We calculated the work function and density of states near the Fermi level of 9 films that contain silver with PBE. The runs were done in Quantum ESPRESSO. The table shows the results. Relaxation of the structures was done earlier, with PBEsol.

```
crystal           crystal structure                     film  work function (eV)  DOS within 0.2 eV of the Fermi level (states/eV per atom)
Ba3AgPt2Si3(001)                  –  10 Å, Ag at the surface                2.95                                                      0.463
Hf2Ag(001)                   I4/mmm                   11.8 Å                3.85                                                      1.425
LiAg(110)                         –  10 Å, Ag at the surface                3.91                                                      0.327
ScZn2Ag3(110)                     –   7 Å, Zn at the surface                4.14                                                      0.639
Cd5Ag3Au2(11-20)                  –   8 Å, Au at the surface                4.26                                                      0.392
AgRh4(110)                        –  13 Å, Ag at the surface                4.34                                                      1.139
Ag3Sn(100)                     Pmmn                   11.9 Å                4.41                                                      0.285
Cu2Ag3(0001)                      –  12 Å, Cu at the surface                4.50                                                      0.333
AgSe(110)               zinc blende                   12.4 Å                5.82                                                      0.921
```

No clear tendency connects the density of states near the Fermi level with the work function in these crystals. The density of states near the Fermi level is highest for Hf2Ag(001) (1.425 states/eV per atom) and lowest for Ag3Sn(100) (0.285 states/eV per atom).